The table below covers 11 crystals that contain indium. The formation energy, maximum zone-centre phonon frequency without LO shift, mean nearest-neighbour distance and minimum optical phonon frequency in it were calculated with MACE-MPA-0, using MACE 0.3.16.

```
crystal          structure  formation energy (eV/atom)  max. phonon at Γ, no LO shift (cm⁻¹)  mean nearest-neighbour distance (Å)  min. optical phonon at Γ (cm⁻¹)
AlInBiP                R3m                       -0.11                                   384                                2.530                            47.79
InNiCu                I4mm                       -0.01                                   192                                2.615                           137.73
AlInCoRu              P4mm                       -0.21                                   254                                2.604                           132.54
InTl2CuCl6           P-3m1                       -1.02                                   255                                2.703                           -64.30
GaIn2BTe6            P-6m2                        0.13                                   377                                2.657                          -231.22
GaIn3As3P             Pmm2                       -0.26                                   306                                2.587                            51.63
Mn3In2Ru3C2           P4mm                        0.02                                   529                                2.183                            74.07
InAu2Sn2Sb           P-4m2                       -0.13                                   128                                2.934                            33.87
Li2InRhO4            P-3m1                       -1.47                                   788                                1.884                          -130.69
InCuPt        half-Heusler                       -0.13                                   193                                2.608                           101.22
Al3In3Co2Au2            Pm                       -0.19                                   300                                2.551                            43.03
```

If you sort by maximum zone-centre phonon frequency without LO shift, the mean nearest-neighbour distance mostly goes down, so a higher maximum zone-centre phonon frequency without LO shift tends to come with a smaller mean nearest-neighbour distance. If you compare GaIn2BTe6 with AlInCoRu, it goes against the trend. GaIn2BTe6 has the higher maximum zone-centre phonon frequency without LO shift (377 cm⁻¹ against 254 cm⁻¹), and still its mean nearest-neighbour distance (2.657 Å) is larger than that of AlInCoRu (2.604 Å). The mean nearest-neighbour distance spans from 1.884 Å for Li2InRhO4 up to 2.934 Å for InAu2Sn2Sb. The table lists imaginary phonon frequencies as negative numbers. So wherever a negative value shows up, the structure is not stable in this form.